**Crystals of space group P-6m2: elastic constant C33 and elastic constant C12**

This table gives elastic constant C33 and elastic constant C12 for 9 crystals of space group P-6m2, all values calculated with PET-OMAD-S in UPET.

| crystal | C33 (GPa) | C12 (GPa) |
|---|---|---|
| Zn3InAs2P | 104.17 | 55 |
| Ti2P4Te | 198.10 | 93 |
| Ti6ZnSn | 204.94 | 80 |
| AuBiS2 | 212.36 | 42 |
| LaYO3 | 290.14 | 86 |
| V6GePb | 297.00 | 386 |
| Mo2AsP | 407.70 | 119 |
| Zr2HfNbN4 | 452.62 | 155 |
| ZrHfNb2N4 | 455.71 | 166 |

Elastic constant C33 and elastic constant C12 tend to rise together, a higher elastic constant C33 mostly going with a higher elastic constant C12. The tendency does not hold for AuBiS2 and Ti2P4Te: the elastic constant C33 of AuBiS2 is higher (212.36 GPa against 198.10 GPa), while its elastic constant C12 is lower (42 GPa against 93 GPa). Zn3InAs2P has the lowest elastic constant C33 (104.17 GPa), and ZrHfNb2N4 the highest (455.71 GPa).